The table summarizes LDA results from VASP for the mean nearest-neighbour distance, formation energy and density of 9 crystals of space group Imm2. The mean atomic mass in the table requires no calculation, since it follows from the formula.

```
crystal,mean nearest-neighbour distance (Å),formation energy (eV/atom),mean atomic mass (u),density (g/cm³)
SrCaHf2O6,2.113,-3.8061,58,7.58
TaNbBi2,2.834,0.3530,173,13.08
CdHg4Te5,2.789,-0.1813,155,7.69
Bi3N5,2.189,1.0189,87,9.97
SrCaTi2O6,2.014,-3.5870,32,4.76
SrCaZr2O6,2.130,-3.7056,41,5.18
GaIn2As3,2.493,-0.2318,87,5.67
CsLuCuO3,2.077,-1.9155,70,8.07
ZrSi2Ge2C,2.091,0.1170,51,4.49
```

The largest mean nearest-neighbour distance in the table belongs to TaNbBi2 (2.834 Å), and the smallest to SrCaTi2O6 (2.014 Å). Looking down the table, the crystals with a higher mean atomic mass mostly show a larger mean nearest-neighbour distance as well. CsLuCuO3 does not fit this tendency: its mean atomic mass is higher than that of SrCaZr2O6 (70 u against 41 u), yet its mean nearest-neighbour distance is smaller (2.077 Å against 2.130 Å).